Entries: 9 single layers. For each, mean nearest-neighbour distance, ionisation energy and effective electron mass as calculated with optB88-vdW (CP2K).

| crystal | mean nearest-neighbour distance (Å) | ionisation energy (eV) | electron mass (mₑ) |
|---|---|---|---|
| AlCl3 | 2.34 | 8.205 | 1.68 |
| HfO2 | 2.09 | 8.293 | 1.61 |
| ZrIN | 2.47 | 5.457 | 0.61 |
| CdI2 | 3.05 | 6.514 | 0.54 |
| PbBr2 | 3.09 | 7.489 | 0.37 |
| HfSe2 | 2.68 | 5.860 | 0.32 |
| PbI2 | 3.29 | 6.681 | 0.29 |
| AlCuTe2 | 2.70 | 4.606 | 0.20 |
| Pb8Se5S3 | 2.79 | 4.607 | 0.15 |

HfO2 has the highest ionisation energy in the table, 8.293 eV. AlCuTe2 has the lowest, 4.606 eV. In most rows a larger effective electron mass goes with a higher ionisation energy. ZrIN vs PbI2: the effective electron mass of ZrIN is larger (0.61 mₑ vs 0.29 mₑ), its ionisation energy lower (5.457 eV vs 6.681 eV). Contrary to the trend.